Quantum ESPRESSO 7.5 calculations with PBEsol+D3(BJ) gave the bulk modulus and mean nearest-neighbour distance of the 6 crystals of two elements tabulated below.

```
crystal    structure  bulk modulus (GPa)  mean nearest-neighbour distance (Å)
AgI        rock salt               55.90                               2.9437
AgBr       rock salt               60.97                               2.7967
InN      zinc blende              144.98                               2.1392
GaN      zinc blende              196.64                               1.9376
AlN      zinc blende              208.26                               1.8855
BN       zinc blende              392.34                               1.5564
```

BN has the highest bulk modulus in the table (392.34 GPa), AgI the lowest bulk modulus (55.90 GPa). Bulk modulus and mean nearest-neighbour distance put the crystals in exactly opposite order.